Consider the following 10 crystals of space group C2 that contain oxygen. Their minimum optical phonon frequency and bulk modulus were calculated using the unnamed plane-wave code at the r2SCAN level, and the results are given in the table.

| crystal | min. optical phonon at Γ (cm⁻¹) | bulk modulus (GPa) |
|---|---|---|
| Si2GeSnO8 | 69 | 15.8 |
| Sn2CO6 | 81 | 30.8 |
| Si3CO8 | 84 | 38.5 |
| Ge2CO6 | 136 | 81.3 |
| Sn3CO8 | 67 | 127.7 |
| LaYTa2O8 | 108 | 150.2 |
| LuYTa2O8 | 107 | 169.0 |
| ScInSi2O7 | 136 | 171.4 |
| ScGaSi2O7 | 150 | 179.1 |
| ScAlSi2O7 | 110 | 181.8 |

The highest bulk modulus in the table belongs to ScAlSi2O7, at 181.8 GPa, and the lowest to Si2GeSnO8, at 15.8 GPa. As a general tendency, where the minimum optical phonon frequency is higher, the bulk modulus is higher too. Compare Ge2CO6 with LuYTa2O8. The minimum optical phonon frequency of Ge2CO6 is higher (136 cm⁻¹ against 107 cm⁻¹), while its bulk modulus is lower (81.3 GPa against 169.0 GPa). Likewise, Sn2CO6 has a higher minimum optical phonon frequency than Sn3CO8 (81 cm⁻¹ and 67 cm⁻¹ respectively), while its bulk modulus is lower (30.8 GPa and 127.7 GPa). Splitting the table, the mean bulk modulus is 177.4 GPa for the 3 crystals that contain scandium and 87.6 GPa for the remaining ones.